For 14 crystals that contain gold I calculated the minimum direct gaps with PBEsol, using GPAW 26.7.0, and the following table sets out the results. The crystal structures had been relaxed beforehand with a different method, PBE. Unlike the other values, the mean atomic mass follows from the chemical formula and not from the calculations. Keep in mind that some of these crystals exist only on paper, and calculations like these do not show which of them can be made.

| crystal | structure | minimum direct gap (eV) | mean atomic mass (u) |
|---|---|---|---|
| NaSc2AuO4 | C2/m | 2.752 | 46.7 |
| LaAuO2 | R-3m | 2.644 | 92.0 |
| Li2Al3AuO6 | C2/m | 2.501 | 32.3 |
| Au2BrCl | I4_1md | 1.931 | 127.3 |
| RbAuSe | Cmcm | 1.837 | 120.5 |
| RbAu3S2 | C2/m | 1.438 | 123.4 |
| CsAu2I3 | Cmcm | 1.410 | 151.3 |
| LiAuO2 | C2/c | 1.337 | 59.0 |
| KAu3S2 | C2/m | 1.274 | 115.7 |
| Cs5AuSb2 | R-3m | 1.096 | 138.1 |
| K5AuSb2 | R-3m | 0.904 | 79.5 |
| KZrAuS3 | Cmcm | 0.621 | 70.6 |
| Rb4AuIrC4 | P-3m1 | 0.550 | 77.9 |
| Na4Au2SbAs | Amm2 | 0.280 | 85.3 |

Here minimum direct gap and mean atomic mass do not follow each other in any obvious way. The 4 crystals that contain oxygen have a mean minimum direct gap of 2.308 eV, the others one of 1.134 eV. Of the crystals in the table, NaSc2AuO4 has the largest minimum direct gap (2.752 eV) and Na4Au2SbAs the smallest (0.280 eV).